Calculated mean nearest-neighbour distance, Debye temperature, density of states near the Fermi level and elastic constant C11 of crystals that contain lutetium

For 6 crystals that contain lutetium, the table gives mean nearest-neighbour distance, Debye temperature, density of states near the Fermi level and elastic constant C11. The values come from rev-vdW-DF2 calculations run in CP2K.

| crystal | structure | mean nearest-neighbour distance (Å) | elastic Debye temperature (K) | DOS within 0.2 eV of the Fermi level (states/eV per atom) | C11 (GPa) |
|---|---|---|---|---|---|
| LuZn | CsCl type | 2.999 | 240 | 0.872 | 99.09 |
| LuGa3 | Cu3Au type | 2.960 | 264 | 0.375 | 118.74 |
| LuH2 | fluorite | 2.154 | 394 | 0.194 | 159.08 |
| LuAl3 | Cu3Au type | 2.950 | 415 | 0.331 | 165.79 |
| LuAl2 | cubic Laves | 2.879 | 380 | 0.612 | 184.96 |
| LuPd3 | Cu3Au type | 2.866 | 302 | 0.620 | 212.83 |

Crystals with a higher Debye temperature mostly have a lower density of states near the Fermi level. LuAl3 and LuH2 go against this: LuAl3 has the higher Debye temperature of the two (415 K against 394 K), yet its density of states near the Fermi level is higher, 0.331 states/eV per atom against 0.194 states/eV per atom. LuAl3 and LuZn mark the two ends of the range in Debye temperature, with 415 K and 240 K.